Below are 7 sheets that contain sulfur. For each, the band gap, density of states near the Fermi level, work function and layer spacing were calculated. The calculations used PBE+D3(BJ) in VASP 6.6.1.

```
crystal                    form  band gap (eV)  DOS within 0.2 eV of the Fermi level (states/eV per atom)  work function (eV)  layer spacing (Å)
TiS2                   4 layers            0.0                                                        0.2                5.82              5.567
TaNbS2O2               2 layers            0.0                                                        0.4                6.08              5.724
ZrTaS4                 4 layers            0.0                                                        0.4                5.24              5.740
GeSeS                  3 layers            0.0                                                        0.1                5.62              5.852
VS2       turned 180°, S over V            0.0                                                        0.4                5.96              5.855
Ta2SiS2     parallel, S over Si            0.0                                                        0.3                5.05              8.580
Cr2SeS2     parallel, S over Cr            0.0                                                        0.7                5.03              9.651
```

The layer spacing is largest for Cr2SeS2 and smallest for TiS2. The values are 9.651 Å and 5.567 Å. Where the layer spacing is larger, the work function is mostly smaller. VS2 and ZrTaS4 break the tendency. With 5.855 Å, the layer spacing of VS2 is larger than the 5.740 Å of ZrTaS4. Its work function, 5.96 eV, is larger than the 5.24 eV of ZrTaS4.